The table below lists the electron–phonon coupling constant, c-axis phonon-limited resistivity at 300 K and density of states near the Fermi level of 12 crystals that contain phosphorus, calculated with PBEsol in the unnamed plane-wave code.

\begin{tabular}{lrrr}
\hline
crystal & electron–phonon coupling λ & c-axis phonon-limited resistivity at 300 K (μΩ cm) & DOS within 0.2 eV of the Fermi level (states/eV per atom) \\
\hline
ScP (P6\_3/mmc) & 0.1 & 24 & 0.15 \\
HfP (P6\_3/mmc) & 0.2 & 33 & 0.24 \\
ZrP (P6\_3/mmc) & 0.2 & 33 & 0.28 \\
Hf2PC (R-3m) & 0.4 & 38 & 0.30 \\
TaWMoP3 (P-6) & 0.2 & 14 & 0.32 \\
CaPd2P2 (I4/mmm) & 0.4 & 11 & 0.36 \\
Ga2SbP (R-3m) & 1.3 & 25 & 0.43 \\
CaNi2P2 (I4/mmm) & 0.3 & 8 & 0.43 \\
LaRu2P2 (I4/mmm) & 0.7 & 19 & 0.49 \\
Ta2P3 (P-6m2) & 0.4 & 65 & 0.51 \\
VP (NiAs type) & 0.3 & 22 & 0.60 \\
BaNi2P2 (I4/mmm) & 0.6 & 49 & 0.73 \\
\hline
\end{tabular}

Density of states near the Fermi level and electron–phonon coupling constant tend to rise together here, with some exceptions. One exception: VP has the higher density of states near the Fermi level (0.60 states/eV per atom against 0.43 states/eV per atom for Ga2SbP), yet its electron–phonon coupling constant (0.3) is smaller than that of Ga2SbP (1.3).